**A comparison of films with (100) faces by electron affinity, minimum direct gap and ionisation energy**

This table contains 12 films with (100) faces together with their electron affinity, minimum direct gap and ionisation energy. None of the values were taken from elsewhere, since I calculated all of them with r2SCAN+rVV10 in VASP 6.6.1. For the geometry of each crystal I used structures relaxed earlier with PBEsol.

| crystal | crystal structure | film | electron affinity (eV) | minimum direct gap (eV) | ionisation energy (eV) |
|---|---|---|---|---|---|
| SiO2(100) | rutile | 6.3 Å | 3.80 | 5.46 | 9.168 |
| HfTiO4(100) | C2 | 9.7 Å | 4.51 | 3.50 | 8.012 |
| TiO2(100) | C2/m | 11.7 Å | 4.62 | 3.43 | 7.866 |
| Ga2O3(100) | C2/m | 17.9 Å | 4.53 | 2.88 | 7.398 |
| MgZn4S5(100) | I-4 | 17.1 Å | 4.21 | 2.08 | 6.278 |
| GaInSe2(100) | Pmn2_1 | 9.9 Å | 4.59 | 1.19 | 5.774 |
| YbH2(100) | Pnma | 11.3 Å | 2.26 | 3.92 | 5.763 |
| AlGa4As4P(100) | I-4m2 | 8.0 Å | 4.10 | 1.61 | 5.367 |
| BaTe3(100) | P-42_1m | 15.8 Å | 4.09 | 1.16 | 5.178 |
| AlBN2(100) | Pmn2_1 | 12.7 Å | 2.01 | 3.16 | 5.171 |
| SnPb4Se5(100) | I4/mmm | 8.6 Å | 3.62 | 1.02 | 4.590 |
| BaZnAsF(100) | P4/nmm | 8.4 Å | 2.42 | 1.34 | 3.764 |

There is a rough trend in the table. The crystals with a larger minimum direct gap usually also have a higher ionisation energy. An example that breaks the pattern is AlBN2(100) compared with GaInSe2(100). Its minimum direct gap (3.16 eV) is larger than that of GaInSe2(100) (1.19 eV), and still its ionisation energy (5.171 eV) is lower than the 5.774 eV of GaInSe2(100). Likewise, YbH2(100) has a larger minimum direct gap than Ga2O3(100) (3.92 eV and 2.88 eV), while the ionisation energy I calculated for YbH2(100), 5.763 eV, is lower than the 7.398 eV I got for Ga2O3(100). The 4 crystals that contain oxygen have a mean minimum direct gap of 3.82 eV, while the others have a mean of 1.94 eV. Of all the crystals in the table, SiO2(100) has the largest minimum direct gap (5.46 eV) and SnPb4Se5(100) the smallest (1.02 eV).